## Outward shift of the neighbours and defect formation energy across a set of point defects in crystals that contain lithium

Below are the outward shift of the neighbours and defect formation energy of 8 point defects in crystals that contain lithium. All values were calculated with PET-OMat-S using UPET.

```
crystal,crystal structure,defect,mean outward shift of neighbours (Å),defect formation energy (eV)
Li2HgI4,P-42m,"Hg vacancy, cell of 27 atoms",-0.47,2.3
LiMnAs,P4/nmm,"Mn-on-As antisite, cell of 24 atoms",-0.05,3.2
Li3Zn2SbO6,C2/m,"Li-on-Zn antisite, cell of 36 atoms",0.02,-0.5
LiCo2,P6_3/mmc,"Li-on-Co antisite (site 1 of 2), cell of 36 atoms",0.06,0.7
Li2ReCl6,–,"Li vacancy, sheet, cell of 35 atoms",0.06,3.0
Li7Sn2,Cmmm,"Sn vacancy (next to 14 Li), cell of 35 atoms",0.07,0.7
LiSrH3,cubic perovskite,"H vacancy, cell of 39 atoms",0.08,1.2
KLiTa2O6,R3,"Li-on-Ta antisite (site 2 of 2), cell of 30 atoms",0.22,11.2
```

The outward shift of the neighbours is largest for the Li-on-Ta antisite in KLiTa2O6 and smallest for the Hg vacancy in Li2HgI4, with values of 0.22 Å and -0.47 Å. We see no clear relation between the defect formation energy and the outward shift of the neighbours in this table. All defects here are neutral. Their energies refer to atoms exchanged with the pure elements.